Mean nearest-neighbour distance, band gap and density calculated for crystals with the rock-salt structure

I calculated the mean nearest-neighbour distance, band gap and density of 13 crystals with the rock-salt structure with PW91, using VASP, and collected the results in the following table.

```
crystal  mean nearest-neighbour distance (Å)  band gap (eV)  density (g/cm³)
NbP                                     2.55            0.0            6.218
TiC                                     2.17            0.0            4.880
InAs                                    2.88            0.0            6.622
KF                                      2.70            6.1            2.440
SnP                                     2.80            0.0            5.662
NaBr                                    3.01            4.1            3.133
CaTe                                    3.19            1.5            4.272
PbTe                                    3.28            0.8            7.867
BaTe                                    3.53            1.6            5.005
GeSe                                    2.83            0.0            5.527
MgO                                     2.12            4.6            3.507
PbSe                                    3.10            0.4            7.949
TaC                                     2.24            0.0           14.206
```

Crystals with a higher density tended to have a smaller band gap. This did not hold for PbTe and TiC. The density of PbTe was higher, 7.867 g/cm³ against 4.880 g/cm³, yet its band gap was larger, 0.8 eV against 0.0 eV. A second departure from the tendency appeared for PbSe against SnP. The higher density belonged to PbSe (7.949 g/cm³, compared with 5.662 g/cm³ for SnP), but the band gap we calculated for PbSe (0.4 eV) is larger than that for SnP (0.0 eV).